Electron affinity, band gap and ionisation energy across sheets that contain hafnium

Tabulated are calculated electron affinity, band gap and ionisation energy (PBE0@PBE, GPAW 26.7.0) for 10 sheets that contain hafnium. All crystal structures had been relaxed with r2SCAN+D3(BJ) prior to these calculations.

\begin{tabular}{lrrrr}
\hline
crystal & form & electron affinity (eV) & band gap (eV) & ionisation energy (eV) \\
\hline
ZrHf3Se8 & single layer & 4.3 & 2.0 & 6.370 \\
HfS2 & single layer & 4.4 & 2.9 & 7.277 \\
HfSeS & 2 layers & 4.4 & 2.3 & 6.647 \\
ZrHf4Se10 & single layer & 4.3 & 2.1 & 6.366 \\
Hf3Se5S & 2 layers & 4.3 & 2.1 & 6.447 \\
Zr2Hf3SeS9 & single layer & 4.4 & 2.7 & 7.108 \\
Hf2Se3S & single layer & 4.3 & 2.1 & 6.487 \\
HfSe2 & 2 layers & 4.3 & 2.0 & 6.358 \\
Hf2SeS3 & 2 layers & 4.4 & 2.4 & 6.884 \\
HfS3 & 3 layers & 4.1 & 2.7 & 6.815 \\
\hline
\end{tabular}

Crystals that contain sulfur (7 in total) average 2.5 eV in band gap, the others 2.0 eV. A larger band gap tends to go with a higher ionisation energy. ZrHf4Se10 and ZrHf3Se8 run against this trend. The band gap of ZrHf4Se10 is larger (2.1 eV against 2.0 eV), but its ionisation energy is lower (6.366 eV against 6.370 eV).